**The band gap and mean nearest-neighbour distance of single layers from calculation**

The table lists the band gap and mean nearest-neighbour distance of 14 single layers. I calculated all values with MS2 in VASP.

```
crystal     band gap (eV)  mean nearest-neighbour distance (Å)
GaN                   2.5                                1.832
GaInTe2               1.6                                2.673
Si                    0.0                                2.235
C                     0.0                                1.417
ScBi2SbTe6            0.9                                2.953
WTe2                  1.2                                2.702
GaInSe2               2.0                                2.556
TiS2                  0.4                                2.424
WSe2                  1.7                                2.525
GaInS2                2.5                                2.430
ZrS2                  1.5                                2.567
ZrTiP2Cl2             1.9                                2.488
ZrHfP2Cl2             2.3                                2.560
Sb                    0.0                                2.818
```

TiS2 and GaInS2 have nearly the same mean nearest-neighbour distance (2.424 Å and 2.430 Å) but clearly different values of the band gap (0.4 eV and 2.5 eV). In this table, the mean nearest-neighbour distance and the band gap show no clear relation. Averaged over the 4 crystals that contain gallium, the band gap is 2.1 eV. For the rest it is 1.0 eV.